### Crystals that contain lead: calculated maximum zone-centre phonon frequency without LO shift and shear modulus

The table lists maximum zone-centre phonon frequency without LO shift and shear modulus for 13 crystals that contain lead, all calculated at the MACE-MPA-0 level with MACE.

```
crystal,"max. phonon at Γ, no LO shift (cm⁻¹)",shear modulus (GPa)
Sr2Pb2As3Cl3 (Cm),197,9.16
BaPb5 (P6/mmm),94,11.35
In2PbO4 (Cc),596,14.44
Pb6Te2Se3S (P3m1),212,21.37
Pb4Te2SeS (P2/m),150,21.54
MgPb2Se2S (Immm),217,23.26
Sn3Pb2C5 (C2),473,39.40
WPbO5 (Pm),882,47.68
BaRu2PbO6 (P4/mmm),591,55.67
BaTa2PbO6 (P4/mmm),497,66.74
SiPbO3 (cubic perovskite),489,69.78
Sn3PbO8 (Cmmm),671,75.71
Hf2SnPbO6 (P4/mmm),747,77.33
```

A higher shear modulus tends to come with a higher maximum zone-centre phonon frequency without LO shift in this set. Not every pair fits. Sn3Pb2C5 has 39.40 GPa for the shear modulus and In2PbO4 has 14.44 GPa, but the maximum zone-centre phonon frequency without LO shift of Sn3Pb2C5 (473 cm⁻¹) is lower than that of In2PbO4 (596 cm⁻¹). SiPbO3 is a further exception: its shear modulus of 69.78 GPa is higher than the 47.68 GPa of WPbO5, yet its maximum zone-centre phonon frequency without LO shift, 489 cm⁻¹, is lower than that of WPbO5 (882 cm⁻¹). Of all entries, Hf2SnPbO6 has the highest shear modulus (77.33 GPa) and Sr2Pb2As3Cl3 the lowest (9.16 GPa). Splitting the table, the 7 crystals that contain oxygen give a mean shear modulus of 58.19 GPa, and the remaining ones 21.01 GPa.